### Computed density, shortest interatomic distance, minimum direct gap and volume per atom of crystals of two elements

Below you will find density, shortest interatomic distance, minimum direct gap and volume per atom of 7 crystals of two elements. The numbers come from PBE calculations run in the unnamed code.

| crystal | density (g/cm³) | shortest distance (Å) | minimum direct gap (eV) | volume per atom (Å³) |
|---|---|---|---|---|
| TiO2 (rutile) | 4.2 | 1.958 | 1.9 | 10.65 |
| Li2O (antifluorite) | 2.0 | 2.003 | 5.2 | 8.25 |
| ZrO2 (Pca2_1) | 5.9 | 2.045 | 4.0 | 11.60 |
| BAs (zinc blende) | 5.1 | 2.082 | 3.2 | 13.90 |
| CuCl (zinc blende) | 4.1 | 2.349 | 0.5 | 19.94 |
| AlAs (zinc blende) | 3.6 | 2.480 | 1.8 | 23.49 |
| GaAs (zinc blende) | 5.1 | 2.488 | 0.2 | 23.71 |

Of all the crystals listed, Li2O has the largest minimum direct gap (5.2 eV) and GaAs the smallest (0.2 eV). Sorting by volume per atom mostly sorts by minimum direct gap in reverse: crystals with a larger volume per atom generally show a smaller minimum direct gap.

The trend breaks for ZrO2 and TiO2. With 11.60 Å³ against 10.65 Å³, the volume per atom of ZrO2 is larger, while its minimum direct gap of 4.0 eV is larger than the 1.9 eV of TiO2. For minimum direct gap, the mean is 3.7 eV across the 3 crystals that contain oxygen and 1.4 eV across the others. One thing to remember: with PBE, volumes are usually a bit larger than measured, and densities a bit lower.